Calculations with rev-vdW-DF2 in VASP were carried out for 14 crystals of space group P3m1. The table gives the resulting formation energy and volume per atom.

```
crystal,formation energy (eV/atom),volume per atom (Å³)
WSiC2,0.217,11.627
ZnSnN2,0.034,13.841
Al4In2AsN5,-0.867,14.006
TiSO,-2.265,15.223
HfVSeS3,-1.194,20.163
GaInGe2S5,-0.502,20.401
ZrVPtSe6,-0.776,22.128
Ge4TeSe4S3,-0.159,22.310
ZnSnPbS3,-0.571,22.944
ZrSnSeS3,-1.028,23.325
NbBiCl,-0.512,23.397
Ga2PI,-0.218,30.883
AlBiSb2Te5,-0.137,31.379
CdSiAsI,0.225,31.394
```

For the crystals listed, the volume per atom gives no reliable indication of the formation energy. At the two ends of the range in volume per atom are WSiC2, with 11.627 Å³, and CdSiAsI, with 31.394 Å³.